The values in the table are computed ones: the mean nearest-neighbour distance and surface energy of 13 films that contain copper, from PET-OMat-S runs in UPET.

\begin{tabular}{lrrrr}
\hline
crystal & crystal structure & film & mean nearest-neighbour distance (Å) & surface energy (J/m²) \\
\hline
CoCu2(0001) & P-3m1 & 19.0 Å & 2.51 & 1.5 \\
AlNiCu(100) & I4mm & 7.4 Å & 2.45 & 1.9 \\
NiCuSb2(10-10) & P-3m1 & 14.0 Å & 2.55 & 0.8 \\
Cu2GeTeS2(100) & Imm2 & 7.8 Å & 2.31 & 0.3 \\
SrGaCu2(11-20) & R-3m & 6.4 Å & 2.61 & 0.8 \\
Al2CoCu(100) & Pmn2\_1 & 6.2 Å & 2.46 & 1.4 \\
Zn2Cu5(11-20) & R-3m & 3.9 Å & 2.49 & 1.4 \\
Cu2Ag(10-10) & P-3m1 & 11.7 Å & 2.54 & 1.0 \\
TiCuSn(10-10) & P6\_3mc & 15.3 Å & 2.65 & 1.4 \\
CuS2(001) & Pa-3 & 8.6 Å & 2.17 & 0.1 \\
Cu3Pd2(10-11) & R-3m & 7.0 Å & 2.52 & 1.6 \\
Mn2Cu3(100) & C2/m & 3.7 Å & 2.52 & 1.7 \\
InCd2CuS4(100) & I-42m & 8.5 Å & 2.41 & 0.8 \\
\hline
\end{tabular}

TiCuSn(10-10) has the largest mean nearest-neighbour distance in the table, at 2.65 Å, and CuS2(001) has the smallest mean nearest-neighbour distance, at 2.17 Å. For this set of crystals there is no obvious connection between the mean nearest-neighbour distance and the surface energy.